Crystals of space group I-42d, with calculated volume per atom and formation energy

For 10 crystals of space group I-42d, the volume per atom and formation energy given here were computed at the HSE06 level using the unnamed code. The mean atomic mass is not a calculated result but follows directly from the chemical formula.

| crystal | volume per atom (Å³) | formation energy (eV/atom) | mean atomic mass (u) |
|---|---|---|---|
| CuSiP2 | 17.88 | -0.100 | 38 |
| ZnSiP2 | 19.09 | -0.390 | 39 |
| SiSnP2 | 21.39 | 0.071 | 52 |
| ZnSnP2 | 22.79 | -0.264 | 62 |
| SiSn3 | 24.42 | 0.269 | 96 |
| GeSn3 | 25.14 | 0.180 | 107 |
| InSn3 | 27.32 | 0.090 | 118 |
| Sn3Pb | 28.62 | 0.122 | 141 |
| SnPb3 | 30.96 | 0.133 | 185 |
| ZnSnSb2 | 31.72 | -0.125 | 107 |

The mean atomic masses and volumes per atom broadly follow each other: where the mean atomic mass is higher, the volume per atom is mostly larger too. One departure concerns Sn3Pb and ZnSnSb2. The mean atomic mass is 141 u for Sn3Pb and 107 u for ZnSnSb2, while the volume per atom is 28.62 Å³ and 31.72 Å³ respectively, so the volume per atom of Sn3Pb is smaller despite the higher mean atomic mass. Of all entries, ZnSnSb2 shows the largest volume per atom (31.72 Å³). At the other end stands CuSiP2, with 17.88 Å³. Of the crystals in the table, 4 contain phosphorus. Their mean volume per atom is 20.29 Å³, while that of the rest is 28.03 Å³.